Minimum direct gap and electron affinity computed for single layers

Below you will find 10 single layers, each with its minimum direct gap and electron affinity as calculated in Quantum ESPRESSO 7.5 with PBE.

| crystal | minimum direct gap (eV) | electron affinity (eV) |
|---|---|---|
| MgBeCl4 | 5.9 | 2.08 |
| CdSnCl4 | 3.4 | 3.78 |
| AgPb4ClO4 | 2.9 | 2.77 |
| CdHgCl4 | 2.7 | 5.06 |
| HgI2 | 1.8 | 4.43 |
| PtSe2 | 1.5 | 4.34 |
| CdHgI4 | 1.5 | 4.89 |
| PbSb2Te4 | 1.1 | 4.38 |
| Bi3SbTe3Se3 | 0.9 | 4.85 |
| FeCl3 | 0.8 | 6.54 |

The minimum direct gap is largest for MgBeCl4 (5.9 eV) and smallest for FeCl3 (0.8 eV). The minimum direct gap and the electron affinity mostly move in opposite directions here, with a larger minimum direct gap usually meaning a smaller electron affinity. The tendency does not hold for CdHgCl4 and PbSb2Te4. Although CdHgCl4 has a larger minimum direct gap (2.7 eV against 1.1 eV), its electron affinity (5.06 eV) is larger than that of PbSb2Te4 (4.38 eV). Averaged over the 5 crystals that contain chlorine, the minimum direct gap is 3.1 eV. For the remaining crystals the mean is 1.4 eV.